**Computed density and volume per atom of crystals of two elements**

The table below covers 16 crystals of two elements. Its columns give the density and volume per atom. None of these values was measured. They come from GFN1-xTB calculations in tblite 0.8.0. The mean atomic mass is not a calculated result. It follows from the formula.

| crystal | mean atomic mass (u) | density (g/cm³) | volume per atom (Å³) |
|---|---|---|---|
| Si7Sn (Amm2) | 39.41 | 2.85 | 22.97 |
| Si4Sn (Cm) | 46.21 | 3.25 | 23.58 |
| SiC3 (C2) | 16.03 | 3.34 | 7.96 |
| Si7Ge5 (P3m1) | 46.65 | 3.38 | 22.91 |
| SiGe (C2/m) | 50.36 | 3.62 | 23.08 |
| SiGe3 (P2/m) | 61.49 | 4.31 | 23.71 |
| NiSi (P6_3/mmc) | 43.39 | 4.37 | 16.48 |
| SiSn (Cc) | 73.40 | 4.72 | 25.80 |
| Si2Sn3 (Cm) | 82.46 | 4.76 | 28.75 |
| CuCl (rock salt) | 49.50 | 4.91 | 16.74 |
| Ge15Sn (P3m1) | 75.51 | 5.06 | 24.76 |
| TiC (rock salt) | 29.94 | 5.07 | 9.80 |
| MoSe3 (Cmcm) | 83.22 | 5.91 | 23.37 |
| BiSe (zinc blende) | 143.98 | 6.28 | 38.08 |
| RuO2 (rutile) | 44.36 | 6.98 | 10.55 |
| Ag8S (F-43m) | 99.45 | 7.85 | 21.04 |

Crystals with a larger volume per atom tend to have a higher mean atomic mass as well. Si4Sn and Ag8S break the pattern. Si4Sn has the larger volume per atom, at 23.58 Å³ against 21.04 Å³. Its mean atomic mass, 46.21 u, is lower than the 99.45 u of Ag8S. The volume per atom spans a range from 7.96 Å³ for SiC3 to 38.08 Å³ for BiSe.